The following table holds results for 15 crystals that contain nitrogen, namely their minimum direct gaps. These were computed with G0W0@PBE in VASP. The calculations start from structures that were relaxed earlier with rev-vdW-DF2. The mean atomic mass is taken from the formula of each crystal and does not come from the calculations.

| crystal | minimum direct gap (eV) | mean atomic mass (u) |
|---|---|---|
| AuBiNF (P3m1) | 1.218 | 110 |
| CuBiNF (P3m1) | 0.835 | 76 |
| GaN (P-6m2) | 2.719 | 42 |
| YGa2BN4 (P3m1) | 2.421 | 37 |
| GaB3As2N2 (Pmm2) | 1.543 | 35 |
| B2SbN3 (P6_3/mcm) | 0.967 | 31 |
| Al2B2AsN3 (Pmm2) | 2.052 | 24 |
| B3AsN2 (Cm) | 2.161 | 23 |
| AlN (P-6m2) | 2.832 | 20 |
| AlN (P6_3/mmc) | 3.952 | 20 |
| B6AsN5 (R32) | 2.646 | 17 |
| AlBN2 (P3m1) | 3.824 | 16 |
| BN (P-6m2) | 6.103 | 12 |
| BN (Fmm2) | 6.231 | 12 |
| BN (P6_3/mmc) | 5.110 | 12 |

Across most of the table, the crystals with a larger minimum direct gap are the ones with a lower mean atomic mass. One exception is GaN compared with Al2B2AsN3: its minimum direct gap is larger, 2.719 eV against 2.052 eV, but its mean atomic mass of 42 u is higher than the 24 u of Al2B2AsN3. The comparison of YGa2BN4 with B2SbN3 gives a further exception. Although YGa2BN4 reaches a larger minimum direct gap of 2.421 eV, compared with 0.967 eV for B2SbN3, its mean atomic mass (37 u) is higher than that of B2SbN3 (31 u).